**Crystals of space group Pa-3 and their maximum zone-centre phonon frequency without LO shift and minimum optical phonon frequency**

For 6 crystals of space group Pa-3, the maximum zone-centre phonon frequency without LO shift and minimum optical phonon frequency were calculated with PBEsol. The program used was GPAW. The table below shows the results.

| crystal | max. phonon at Γ, no LO shift (cm⁻¹) | min. optical phonon at Γ (cm⁻¹) |
|---|---|---|
| CuBr | 201.5 | 53 |
| AlSb | 294.9 | 54 |
| AlAs | 346.1 | 80 |
| FeTe2 | 265.8 | 102 |
| RuS2 | 438.3 | 179 |
| FeS2 | 442.5 | 222 |

In general, the minimum optical phonon frequency is higher where the maximum zone-centre phonon frequency without LO shift is higher, although there are exceptions. Compare AlSb and FeTe2. AlSb has the higher maximum zone-centre phonon frequency without LO shift, 294.9 cm⁻¹ against 265.8 cm⁻¹. Its minimum optical phonon frequency, however, is lower: 54 cm⁻¹ against 102 cm⁻¹.